### Density of states near the Fermi level, minimum optical phonon frequency and volume per atom in a set of crystals of three elements

The density of states near the Fermi level, minimum optical phonon frequency and volume per atom shown below were not measured but calculated, with LDA in CP2K 2026.2, for 11 crystals of three elements. The mean atomic mass in the table is not a result of the calculations. It follows directly from the chemical formula.

```
crystal            DOS within 0.2 eV of the Fermi level (states/eV per atom)  min. optical phonon at Γ (cm⁻¹)  mean atomic mass (u)  volume per atom (Å³)
CuSnS2 (P4mm)                                                           0.33                            65.18                  61.6                19.149
AlSb2P3 (P-3m1)                                                         0.35                           -29.78                  60.6                19.440
MoSiC2 (P-4m2)                                                          0.68                           203.39                  37.0                11.373
VAlFe2 (Heusler)                                                        0.11                           244.37                  47.4                10.869
MnCo2Ge (Heusler)                                                       0.31                           223.83                  61.4                10.935
CdNi3C (Pm-3m)                                                          0.80                           128.21                  60.1                10.788
CoNiSi4 (P4/mmm)                                                        0.18                           187.13                  38.3                12.328
AlCu2Sn3 (Fmm2)                                                         0.35                            66.92                  85.0                18.357
Ni3Sn2Sb2 (C2/m)                                                        0.42                            97.67                  93.9                17.357
SiSnC (C2/m)                                                            0.08                           116.55                  52.9                16.425
PbSO (P4/nmm)                                                           0.73                          -154.64                  85.1                16.585
```

In most cases, the crystal with the larger volume per atom of a pair is also the one whose minimum optical phonon frequency is lower, so one property tends to fall as the other rises. An exception can be found in CuSnS2 and PbSO. With 19.149 Å³, CuSnS2 has a larger volume per atom than PbSO with 16.585 Å³, yet its minimum optical phonon frequency (65.18 cm⁻¹) is higher than the minimum optical phonon frequency of PbSO (-154.64 cm⁻¹). If we sort the table by minimum optical phonon frequency, VAlFe2 comes out on top with 244.37 cm⁻¹, and PbSO sits at the bottom with -154.64 cm⁻¹. Looking only at the volume per atom, we could hardly tell SiSnC (16.425 Å³) from PbSO (16.585 Å³). Their minimum optical phonon frequency, on the other hand, is clearly different, with 116.55 cm⁻¹ and -154.64 cm⁻¹. LDA usually gives volumes slightly smaller than measured ones, and so densities that are slightly too high. In this table a negative phonon frequency should be read as an imaginary one. When a structure has an imaginary frequency, it is not stable in this form.